## Calculated maximum zone-centre phonon frequency without LO shift, bulk modulus and Young's modulus for crystals of three elements

Below are calculated maximum zone-centre phonon frequency without LO shift, bulk modulus and Young's modulus for 21 crystals of three elements. Method: PBE+D3, program: CP2K.

```
crystal   structure  max. phonon at Γ, no LO shift (cm⁻¹)  bulk modulus (GPa)  Young's modulus (GPa)
ZnSiN2          R3m                                  1000                 169                    226
ZnGeN2          R3m                                   732                 145                    185
LuGa3O6          Cm                                   710                 141                    149
Zn2HgSe3       Immm                                   186                  72                     75
Al4SbAs3       Amm2                                   374                  64                     95
GePb3C2        Imm2                                   456                  58                     80
Ca3PbO        Pm-3m                                   300                  54                    108
LiSbS2         R-3m                                   294                  48                     76
InAlSb2         R3m                                   308                  46                     62
LiSbSe2        R-3m                                   253                  43                     68
LiSbTe2        R-3m                                   212                  37                     58
Ca4SbAs        I4mm                                   237                  37                     70
GaInS2       P6_3mc                                   318                  37                     54
In2SeS        P-3m1                                   271                  31                     39
In2SeS        P-6m2                                   270                  30                     39
In2SeS          R3m                                   262                  28                     39
HgPbSe2         R3m                                   172                  25                     12
CdHgBr4       P-4m2                                   195                  15                     10
K2IBr        P4/mmm                                   138                  14                     17
CdHgI4        P-4m2                                   164                  14                     14
K4HI3        P4/mmm                                   472                  12                     15
```

- The highest bulk modulus belongs to ZnSiN2 (169 GPa), the lowest to K4HI3 (12 GPa).
- There is a rough trend. A higher bulk modulus usually comes with a higher Young's modulus.
- This does not hold for Zn2HgSe3 and Ca3PbO, though: the bulk modulus of Zn2HgSe3 is higher (72 GPa compared with 54 GPa), yet its Young's modulus is lower than that of Ca3PbO (75 GPa compared with 108 GPa).
- Going down the group in LiSbS2 48 GPa, LiSbSe2 43 GPa, LiSbTe2 37 GPa, the bulk modulus falls at each step.
- Splitting the table: 3 crystals contain zinc, and their mean bulk modulus is 129 GPa, against 41 GPa for the remaining ones.